**A table of maximum shift of a host atom and defect formation energy for arsenic interstitials**

Here we look at 12 arsenic interstitials. For each one, the table gives the maximum shift of a host atom and defect formation energy, calculated with PET-MAD-S 1.6 using UPET 0.3.1.

| crystal | crystal structure | defect | max. shift of a host atom (Å) | defect formation energy (eV) |
|---|---|---|---|---|
| Ga2SbAs | R3m | As interstitial, cell of 29 atoms | 0.74 | 2.734 |
| MoAs | P6_3/mmc | As interstitial, cell of 33 atoms | 0.79 | 5.100 |
| GaIn2As2P | P3m1 | As interstitial, cell of 25 atoms | 0.96 | 2.485 |
| AlGa2In2As5 | R3m | As interstitial, cell of 31 atoms | 1.00 | 2.940 |
| GaInAsN | R3m | As interstitial, cell of 29 atoms | 1.02 | 2.795 |
| Sb3As | R-3m | As interstitial, +1.5% biaxial strain in the (0001) plane, cell of 33 atoms | 1.05 | 1.233 |
| Tl3AsSe3 | R3m | As interstitial, cell of 29 atoms | 1.07 | 1.234 |
| Al4AsP3 | Cm | As interstitial, cell of 49 atoms | 1.07 | 3.686 |
| AlGa5As3P3 | Pm | As interstitial, cell of 25 atoms | 1.12 | 3.542 |
| Sb2As2Te5Se | Cm | As interstitial, cell of 31 atoms | 1.29 | 1.138 |
| Ga6InSb5As2 | R3m | As interstitial, cell of 43 atoms | 1.47 | 2.222 |
| Nb8As3P5 | Cm | As interstitial, cell of 33 atoms | 1.93 | 3.853 |

The maximum shift of a host atom and the defect formation energy show no clear connection in these results. Of all the crystals in the table, the As interstitial in MoAs has the highest defect formation energy, at 5.100 eV, and the As interstitial in Sb2As2Te5Se has the lowest defect formation energy, at 1.138 eV. The As interstitial in Sb3As and the As interstitial in Al4AsP3 have nearly the same maximum shift of a host atom, 1.05 Å and 1.07 Å, but their defect formation energy differs clearly: 1.233 eV against 3.686 eV.